# Formation energy, density and mean nearest-neighbour distance of crystals of space group C2/m

Below you'll find formation energy, density and mean nearest-neighbour distance for 15 crystals of space group C2/m. These are calculated values. I used SIESTA 5.4.2 with PBEsol.

\begin{tabular}{lrrr}
\hline
crystal & formation energy (eV/atom) & density (g/cm³) & mean nearest-neighbour distance (Å) \\
\hline
Sc2Si2O7 & -3.276 & 3.407 & 1.719 \\
Ti2NbMoS8 & -1.167 & 4.121 & 2.420 \\
Ca4ScNbSe8 & -1.503 & 4.200 & 2.667 \\
Sc2Ga2SiO8 & -2.776 & 4.259 & 1.853 \\
Mg4ZnSe5 & -1.136 & 4.535 & 2.711 \\
NbP2 & -0.818 & 5.466 & 2.455 \\
Al5Ni3Cu2 & -0.467 & 5.620 & 2.410 \\
ZrPt2SnS8 & -0.793 & 5.670 & 2.430 \\
NaLi2Rh3O6 & -1.338 & 6.155 & 2.086 \\
MgHgTe10 & -0.030 & 6.502 & 2.864 \\
ZrHfH4 & -0.719 & 8.677 & 2.033 \\
TiTa2NbC4 & -0.814 & 10.594 & 2.194 \\
Hf2SiN3 & -1.421 & 11.352 & 2.053 \\
Cu3Pt & -0.087 & 12.960 & 2.546 \\
AuPd2Pt12 & 0.000 & 20.234 & 2.758 \\
\hline
\end{tabular}

AuPd2Pt12 has the highest formation energy, at 0.000 eV/atom. Sc2Si2O7 has the lowest, at −3.276 eV/atom. Crystals with a higher density mostly have a higher formation energy as well. It's a tendency, not a rule. It doesn't hold for every pair. Hf2SiN3 has a density of 11.352 g/cm³ and Al5Ni3Cu2 one of 5.620 g/cm³. Still, the formation energy of Hf2SiN3 (−1.421 eV/atom) is lower than that of Al5Ni3Cu2 (−0.467 eV/atom).